This table lists volume per atom and lattice parameter c for 6 crystals of space group Ama2 that contain sulfur, all calculated with PET-OMat-S in UPET.

| crystal | volume per atom (Å³) | c (Å) |
|---|---|---|
| ZnCu2GeS4 | 19.450 | 10.598 |
| LiGa2CuS4 | 19.617 | 10.731 |
| CdCu2SiS4 | 20.540 | 11.547 |
| AgGaS2 | 22.433 | 10.955 |
| Zn4TeSe2S | 24.136 | 11.549 |
| ZnIn2S4 | 25.035 | 11.258 |

In most cases, a crystal with a larger lattice parameter c also has a larger volume per atom. One exception is CdCu2SiS4 against AgGaS2: CdCu2SiS4 has the larger lattice parameter c (11.547 Å versus 10.955 Å), but its volume per atom is smaller, 20.540 Å³ versus 22.433 Å³. The largest lattice parameter c in the table belongs to Zn4TeSe2S, at 11.549 Å, and the smallest to ZnCu2GeS4, at 10.598 Å.